# Crystals of space group Cmmm that contain oxygen: band gaps

For 17 crystals of space group Cmmm that contain oxygen we calculated the band gaps with TPSS in VASP 6.6.1, and the results are gathered in the table below. These calculations start from structures that had already been relaxed with PBE. The mean atomic mass in the table was not calculated but simply worked out from each formula.

```
crystal     mean atomic mass (u)  band gap (eV)
SnSiO4                      35.1           1.96
TiSnO4                      38.4           1.75
ZrSnO4                      45.7           2.15
TaPO4                       46.0           0.00
W2MoO9                      50.6           0.25
ZrTi2O                      50.7           0.00
Re2MoO9                     51.0           0.00
TaAsO4                      53.3           1.02
TaNbO4                      56.3           0.00
HfSnO4                      60.2           2.28
NbBiO4                      61.0           1.43
TaSbO4                      61.1           0.98
Ta2O5                       63.1           2.22
BaSr2Ta3O9                  66.6           0.00
HfTaO4                      70.6           0.00
TaBiO4                      75.7           1.91
In3Ag5O4                    79.0           0.00
```

Moving down the group in the series TaPO4 0.00 eV, TaAsO4 1.02 eV, TaSbO4 0.98 eV, TaBiO4 1.91 eV, the band gap does not change monotonically. Knowing the band gap of a crystal here does not tell you much about its mean atomic mass, since the two are not related in any obvious way.